# Arsenic-doped crystals that contain oxygen: substitution energy and maximum atomic spin moment

This data set holds 14 arsenic-doped crystals that contain oxygen with their substitution energy and maximum atomic spin moment, all calculated with PBEsol using VASP 6.6.1.

<table>
<tr><th>crystal</th><th>crystal structure</th><th>defect</th><th>substitution energy (eV)</th><th>max. spin moment of an atom (μB)</th></tr>
<tr><td>SiCO4</td><td>I4_1md</td><td>As-doped, cell of 24 atoms</td><td>7.330</td><td>0.264</td></tr>
<tr><td>LaAlO3</td><td>R-3c</td><td>As-doped, cell of 40 atoms</td><td>10.445</td><td>0.295</td></tr>
<tr><td>LaCO</td><td>C2/m</td><td>As-doped, cell of 24 atoms</td><td>1.900</td><td>0.199</td></tr>
<tr><td>Fe2SeO</td><td>Cmmm</td><td>As-doped, cell of 32 atoms</td><td>3.620</td><td>2.794</td></tr>
<tr><td>Al2O3</td><td>R-3c</td><td>As-doped, cell of 40 atoms</td><td>11.603</td><td>0.353</td></tr>
<tr><td>TiSi3O8</td><td>Immm</td><td>As-doped, cell of 36 atoms</td><td>9.695</td><td>0.365</td></tr>
<tr><td>KZn2BBr2O3</td><td>R32</td><td>As-doped, cell of 36 atoms</td><td>5.854</td><td>0.297</td></tr>
<tr><td>Si3SnO8</td><td>Cmmm</td><td>As-doped, cell of 48 atoms</td><td>8.761</td><td>0.430</td></tr>
<tr><td>BaTiO3</td><td>Amm2</td><td>As-doped, cell of 40 atoms</td><td>8.349</td><td>0.336</td></tr>
<tr><td>Mg2VO4</td><td>spinel</td><td>As-doped, cell of 28 atoms</td><td>6.437</td><td>1.148</td></tr>
<tr><td>La3YO6</td><td>P3m1</td><td>As-doped, cell of 30 atoms</td><td>6.815</td><td>0.292</td></tr>
<tr><td>La2TaNbO8</td><td>C2</td><td>As-doped, cell of 24 atoms</td><td>7.346</td><td>0.331</td></tr>
<tr><td>LiInO2</td><td>R-3m</td><td>As-doped, cell of 28 atoms</td><td>5.698</td><td>0.265</td></tr>
<tr><td>Mg4ZnO5</td><td>C2/m</td><td>As-doped, cell of 30 atoms</td><td>9.523</td><td>0.322</td></tr>
</table>

Across these crystals, the maximum atomic spin moment and the substitution energy varied without any clear relation to each other. The maximum atomic spin moment ranged from 0.199 μB for As-doped LaCO to 2.794 μB for As-doped Fe2SeO. As-doped LaAlO3 and As-doped KZn2BBr2O3 had nearly the same maximum atomic spin moment (0.295 μB and 0.297 μB) but clearly different substitution energies (10.445 eV and 5.854 eV). All defects were treated as neutral. Their energies refer to atoms exchanged with the pure elements.